# Reading a table of crystals of space group P-3m1: density, formation energy and mean nearest-neighbour distance

Consider the following 10 crystals of space group P-3m1. Their density, formation energy and mean nearest-neighbour distance were calculated using Quantum ESPRESSO at the PBEsol level, and the results are given in the table. The mean atomic mass is not a result of the calculations. It follows directly from the chemical formula. Calculations of this sort leave open whether all of these crystals can be made. Some of them exist only on paper.

| crystal | mean atomic mass (u) | density (g/cm³) | formation energy (eV/atom) | mean nearest-neighbour distance (Å) |
|---|---|---|---|---|
| SnPb2Se3 | 128.3 | 7.705 | -0.5058 | 3.013 |
| BaCd2Sb2 | 121.1 | 6.406 | -0.5389 | 2.994 |
| Hf2P2S | 90.2 | 8.398 | -0.8890 | 2.579 |
| Cd6SeS5 | 76.1 | 6.297 | -0.5491 | 2.710 |
| Sc3Rh2Ru | 73.6 | 7.633 | -0.8708 | 2.741 |
| Zr3HfMo2N6 | 60.7 | 8.956 | -1.1966 | 2.229 |
| Rb2CuSbCl6 | 56.9 | 3.499 | -1.2540 | 2.756 |
| Cs2ZrF6 | 52.3 | 4.500 | -3.4460 | 2.251 |
| Ti3Al2Mo3C4 | 44.5 | 6.121 | -0.5872 | 2.205 |
| Mg2ZnS3 | 35.0 | 3.454 | -1.1718 | 2.551 |

Crystals with a higher formation energy tend, on the whole, to have a higher mean atomic mass as well. Compare Ti3Al2Mo3C4 with Zr3HfMo2N6. The formation energy of Ti3Al2Mo3C4 is higher (-0.5872 eV/atom against -1.1966 eV/atom), while its mean atomic mass is lower (44.5 u against 60.7 u).